### Table of defect formation energy and density of states near the Fermi level for carbon vacancies

We calculate the defect formation energy and density of states near the Fermi level of 9 carbon vacancies with PBE in SIESTA, and the table below gives the results.

| crystal | crystal structure | defect | defect formation energy (eV) | DOS within 0.4 eV of the Fermi level (states/eV per atom) |
|---|---|---|---|---|
| Ti3CN2 | P-3m1 | C vacancy, cell of 23 atoms | 1.14 | 0.389 |
| Ti4CN3 | Cmmm | C vacancy, cell of 31 atoms | 1.10 | 0.387 |
| Hf2TiCN2 | P-3m1 | C vacancy, cell of 23 atoms | 1.92 | 0.354 |
| Zr4MoC5 | R-3m | C vacancy (site 3 of 3), cell of 29 atoms | -0.58 | 0.240 |
| Ge3C | P3m1 | C vacancy, cell of 35 atoms | -0.78 | 0.200 |
| Si4Ge2SnC3 | Cm | C vacancy (site 1 of 3), cell of 29 atoms | 1.45 | 0.196 |
| Si2GeC | P3m1 | C vacancy, cell of 35 atoms | -2.37 | 0.188 |
| Si8GeC3 | Cm | C vacancy (site 2 of 3), cell of 35 atoms | 0.94 | 0.177 |
| LiBC5 | Amm2 | C vacancy (site 3 of 3), cell of 27 atoms | 5.51 | 0.116 |

In this table, density of states near the Fermi level and defect formation energy show no clear relation. Of all entries, the C vacancy in Ti3CN2 shows the highest density of states near the Fermi level (0.389 states/eV per atom) and the C vacancy in LiBC5 the lowest density of states near the Fermi level (0.116 states/eV per atom). Averaged over the 3 crystals that contain titanium, the density of states near the Fermi level is 0.377 states/eV per atom, against 0.186 states/eV per atom for the remaining crystals.